This table holds calculated minimum optical phonon frequency, transverse speed of sound and elastic constant C44 for 10 crystals that contain iron. The calculations used MACE-MPA-0 and were run in MACE.

```
crystal      structure  min. optical phonon at Γ (cm⁻¹)  transverse speed of sound (km/s)  C44 (GPa)
Al2Fe           I4/mmm                           227.71                               4.5        149
Fe4Ni             I4/m                           163.02                               3.1        120
Mn2FeSb          F-43m                           151.20                               2.6        105
TiFe2Pd           P4mm                           130.51                               2.5         71
TiFe2Co2Ni7      P-4m2                           112.14                               3.5        135
AlFeBi2O6           R3                            76.99                               2.5         41
AlFe3N4            R3m                            74.65                               3.0         36
Fe2Mo2N         P4/mmm                            73.20                               3.2         76
FeSn2           P4/mmm                            73.10                               1.8         15
Ba2FeBiO6        Fm-3m                           -37.20                               3.0         71
```

At the top of the minimum optical phonon frequency range is Al2Fe with 227.71 cm⁻¹, and at the bottom is Ba2FeBiO6 with -37.20 cm⁻¹. Where the elastic constant C44 is higher, the minimum optical phonon frequency is mostly higher too. An exception to this is Ba2FeBiO6. Its elastic constant C44 (71 GPa) is higher than that of AlFe3N4 (36 GPa), yet its minimum optical phonon frequency (-37.20 cm⁻¹) is lower than the 74.65 cm⁻¹ of AlFe3N4. Any negative frequency in this table is an imaginary frequency. Its presence means that the structure is not stable in its current form. The calculations here do not establish that each crystal can be made. A few of them exist only on paper.